Computed density, volume per atom and density of states near the Fermi level for crystals of space group P6_3/mmc

The table below lists the density, volume per atom and density of states near the Fermi level of 8 crystals of space group P6_3/mmc, calculated with PBE in GPAW 26.7.0. Mean atomic masses were taken from the formulas, not from the calculations.

```
crystal	mean atomic mass (u)	density (g/cm³)	volume per atom (Å³)	DOS within 0.2 eV of the Fermi level (states/eV per atom)
Ru2Si	77	9.5	13.452	1.280
TiP	39	4.2	15.535	0.385
InNiAg	94	9.2	16.948	0.530
Al3Ge	38	3.7	17.290	0.464
Li2MgGa	27	2.3	19.468	0.463
CaGa2	60	4.6	21.757	0.143
SrHgBi	166	8.3	33.251	0.466
TlSe	142	6.9	34.200	0.526
```

Crystals with a higher mean atomic mass mostly have a higher density as well. One pair that goes against it is SrHgBi (mean atomic mass 166 u, density 8.3 g/cm³) and Ru2Si (mean atomic mass 77 u, density 9.5 g/cm³). SrHgBi has the higher mean atomic mass, yet its density is lower. Why is SrHgBi less dense than Ru2Si when its atoms are heavier? Density is mean atomic mass divided by volume per atom, and the volume per atom of SrHgBi is 33.251 Å³, compared with 13.452 Å³ for Ru2Si. That explains it. Among these crystals, Li2MgGa has the lowest density (2.3 g/cm³) and Ru2Si the highest (9.5 g/cm³).